**Maximum gap near the Fermi level, distance to the site's neighbours and change in volume per atom of point defects in crystals that contain nitrogen**

Using VASP with LDA, maximum gap near the Fermi level, distance to the site's neighbours and change in volume per atom were calculated for 11 point defects in crystals that contain nitrogen. The table gives the results.

| crystal | crystal structure | defect | max. gap near the Fermi level (eV) | mean distance to neighbours (Å) | change in volume (%) |
|---|---|---|---|---|---|
| YScAlN3 | P3m1 | Cd-doped, cell of 24 atoms | 0.702 | 2.373 | −1.09 |
| YScAl2N4 | P2/m | Si-doped, cell of 32 atoms | 0.438 | 2.047 | −1.07 |
| GaAlN2 | P3m1 | Si-doped, cell of 36 atoms | 3.085 | 1.769 | 0.07 |
| Zn4Si3GeN8 | P-4 | Al-doped, cell of 32 atoms | 3.085 | 1.907 | 0.07 |
| Sc2InN3 | P3m1 | 16.7% O | 1.294 | 2.098 | 0.14 |
| Ga2InN3 | P3m1 | O-doped, cell of 24 atoms | 0.491 | 2.087 | 0.53 |
| Si3N4 | P6_3/m | O-doped, cell of 28 atoms | 3.908 | 1.792 | 0.58 |
| Sc3In2N5 | Immm | Sn-doped, cell of 30 atoms | 1.201 | 2.222 | 0.70 |
| Sc4InN5 | R-3m | 8.33% Ca | 0.482 | 2.340 | 1.58 |
| Al2InN3 | Cmc2_1 | Mg-doped, cell of 24 atoms | 2.094 | 2.042 | 1.77 |
| MgGeN2 | Pna2_1 | 12.5% C | 2.207 | 2.025 | 2.16 |

In general, the maximum gap near the Fermi level falls as the distance to the site's neighbours rises, with a few departures. Not every pair fits. Cd-doped YScAlN3 has 2.373 Å for the distance to the site's neighbours and Si-doped YScAl2N4 has 2.047 Å, but the maximum gap near the Fermi level of Cd-doped YScAlN3 (0.702 eV) is larger than that of Si-doped YScAl2N4 (0.438 eV). Likewise for Sn-doped Sc3In2N5 against O-doped Ga2InN3: the distance to the site's neighbours of Sn-doped Sc3In2N5 is larger, 2.222 Å against 2.087 Å, yet its maximum gap near the Fermi level is larger, 1.201 eV against 0.491 eV.